This table gives the net spin moment per atom and Fermi velocity for 13 crystals that contain cobalt. The values come from calculations with r2SCAN, done in VASP. Before these calculations, the structures were relaxed with PBE.

| crystal | net moment per atom (μB) | mean Fermi velocity (×10⁵ m/s) |
|---|---|---|
| Fe2CoNi (P4/mmm) | 2.135 | 3.102 |
| Co2SiGe (P4/mmm) | 0.361 | 4.736 |
| AlFeCo2 (Heusler) | 1.254 | 6.204 |
| CoRhRu (Imm2) | 0.586 | 3.261 |
| CoCuRu (Imm2) | 0.967 | 3.412 |
| Fe3Co (P4/mmm) | 2.447 | 5.611 |
| Mn2CoNi (P4/mmm) | 2.270 | 3.305 |
| FeCo3 (P-3m1) | 2.014 | 3.086 |
| Co2IN (P3m1) | 1.244 | 1.692 |
| CoCuAg2 (P-6m2) | 0.503 | 6.510 |
| VCo2Si (Heusler) | 0.750 | 2.351 |
| FeCo2Ni (P4/mmm) | 1.760 | 2.729 |
| InFeCo2 (Heusler) | 1.388 | 3.755 |

The net spin moment per atom does not follow the Fermi velocity in any clear way in this table. The Fermi velocity is highest for CoCuAg2, with 6.510 ×10⁵ m/s. It is lowest for Co2IN, with 1.692 ×10⁵ m/s.